**Results for crystals that contain silicon: densities of states near the Fermi level**

Calculated values of densities of states near the Fermi level follow for 11 crystals that contain silicon. Method: PBEsol. Program: FLEUR MaX-R8.1. Relaxation of the structures was done first, with PBE. Mean atomic mass is not a calculated result. It follows from the formula.

| crystal | structure | mean atomic mass (u) | DOS within 0.2 eV of the Fermi level (states/eV per atom) |
|---|---|---|---|
| HfPtSi2 | Pmma | 107.44 | 0.516 |
| HfTaSiC | P4/mmm | 99.88 | 0.396 |
| TaSiGe | I4mm | 93.89 | 0.285 |
| TiWSi2 | Pmc2_1 | 71.97 | 0.715 |
| RhSi | P2_1/c | 65.50 | 0.097 |
| ZrWSi4 | C2/m | 64.57 | 0.312 |
| NbVWSi6 | I4mm | 55.13 | 0.289 |
| TiNbSiC | R3m | 45.22 | 0.613 |
| VMoSi4 | Cmmm | 43.21 | 0.358 |
| TaSi3C4 | P3m1 | 39.16 | 0.300 |
| FeSi2 | P4/mmm | 37.34 | 0.373 |

TiWSi2 has the highest density of states near the Fermi level in the table, at 0.715 states/eV per atom, and RhSi the lowest, at 0.097 states/eV per atom. There is no clear relation between the mean atomic mass and the density of states near the Fermi level in this table.